### Crystals of space group Cmmm and their densities of states near the Fermi level

This section reports the densities of states near the Fermi level of 7 crystals of space group Cmmm. The values were computed at the PW91 level using FLEUR. Each crystal structure had first been relaxed using PBEsol. Mean atomic masses are taken from the formula of each crystal.

\begin{tabular}{lrr}
\hline
crystal & DOS within 0.2 eV of the Fermi level (states/eV per atom) & mean atomic mass (u) \\
\hline
Ti2Mo2CN & 0.72 & 52.3 \\
HfTi2Si3 & 0.52 & 59.7 \\
MnAg3 & 0.47 & 94.6 \\
MnCu3 & 0.46 & 61.4 \\
CuSn2 & 0.44 & 100.3 \\
MnAu3 & 0.43 & 161.5 \\
In2Cu & 0.35 & 97.7 \\
\hline
\end{tabular}

The density of states near the Fermi level ranges from 0.35 states/eV per atom for In2Cu to 0.72 states/eV per atom for Ti2Mo2CN. The table shows a tendency for the mean atomic mass to decrease as the density of states near the Fermi level increases. MnAg3 and MnCu3 run against this tendency. MnAg3 has the higher density of states near the Fermi level (0.47 states/eV per atom against 0.46 states/eV per atom), yet its mean atomic mass is higher (94.6 u against 61.4 u).